Listed below are the formation energy, mean nearest-neighbour distance and density of 16 crystals of space group Pm, as calculated with rev-vdW-DF2 in VASP 6.6.1. The mean atomic mass is not a result of the calculations. It follows directly from the chemical formula.

| crystal | mean atomic mass (u) | formation energy (eV/atom) | mean nearest-neighbour distance (Å) | density (g/cm³) |
|---|---|---|---|---|
| Al3B5As8 | 45.90 | 0.12 | 2.08 | 4.47 |
| Sb5As3Se12 | 89.06 | -0.19 | 2.61 | 5.60 |
| Bi2Sb2Te5Se | 137.85 | -0.20 | 2.99 | 6.96 |
| Ge8Te2Se5S | 78.95 | -0.20 | 2.58 | 5.38 |
| NbFeTe4 | 109.86 | -0.27 | 2.65 | 7.45 |
| Ge3SnSe2S2 | 69.83 | -0.37 | 2.51 | 5.01 |
| Sn8Te2Se3S3 | 96.12 | -0.45 | 2.75 | 5.72 |
| Hf2Mo2Te7Se | 126.75 | -0.50 | 2.75 | 7.81 |
| W3MoTeSe2S5 | 91.11 | -0.77 | 2.46 | 7.66 |
| W3MoSe4S4 | 90.97 | -0.78 | 2.46 | 7.84 |
| TiMoTeSe2S | 76.90 | -0.80 | 2.53 | 5.89 |
| Ti2Sn2Se3S5 | 60.86 | -0.83 | 2.51 | 4.53 |
| WMo3Se3S5 | 72.41 | -0.88 | 2.44 | 6.34 |
| CuSnO2 | 53.56 | -0.93 | 2.04 | 6.42 |
| Ti2WMoS8 | 52.67 | -1.15 | 2.42 | 4.80 |
| WMoCl4O4 | 48.56 | -1.68 | 1.98 | 3.39 |

As a tendency, mean atomic mass and density rise together. Entries with a higher mean atomic mass generally show a higher density. Against this tendency, Ge8Te2Se5S has a higher mean atomic mass than CuSnO2 (78.95 u against 53.56 u) but a lower density (5.38 g/cm³ against 6.42 g/cm³). More room per atom makes Ge8Te2Se5S less dense than CuSnO2, despite its heavier atoms. The volume per atom is 24.4 Å³ for Ge8Te2Se5S and 13.9 Å³ for CuSnO2. At the top end of the density range stands W3MoSe4S4 with 7.84 g/cm³. The bottom end is WMoCl4O4 with 3.39 g/cm³. A mean density of 6.70 g/cm³ is found for the 7 crystals that contain tellurium, and one of 5.38 g/cm³ for all others.

Whether every crystal listed here can actually be made is not something these calculations show, and some are known only on paper.